## Crystals of space group R3: formation energy and band gap

Using VASP 6.6.1 with rVV10, we calculated the formation energy and band gap of 11 crystals of space group R3. The table summarises these values.

| crystal | formation energy (eV/atom) | band gap (eV) |
|---|---|---|
| LiAgTcCl6 | -1.0198 | 0.0 |
| Cr2SiGeS6 | -0.6413 | 0.6 |
| AgAuTcCl6 | -0.6101 | 0.0 |
| Mg2AsPSe6 | -0.5201 | 1.3 |
| Cr2SiGeSe6 | -0.3826 | 0.7 |
| Zn2SiGeSe6 | -0.2687 | 0.0 |
| Sn3TeSe5 | -0.2554 | 0.0 |
| Mn2SbPSe6 | -0.2162 | 0.0 |
| Sn3Te5Se | -0.1458 | 0.0 |
| Cr2SiGeTe6 | -0.1089 | 0.3 |
| GaAsP2Se6 | -0.0851 | 0.5 |

For the formation energy, the two extremes are GaAsP2Se6, at -0.0851 eV/atom, and LiAgTcCl6, at -1.0198 eV/atom. For this set of crystals, the band gap and the formation energy vary without any clear link between them. For Cr2SiGeS6 -0.6413 eV/atom, Cr2SiGeSe6 -0.3826 eV/atom, Cr2SiGeTe6 -0.1089 eV/atom, which differ only in one element from the same group, the formation energy increases from each crystal to the next.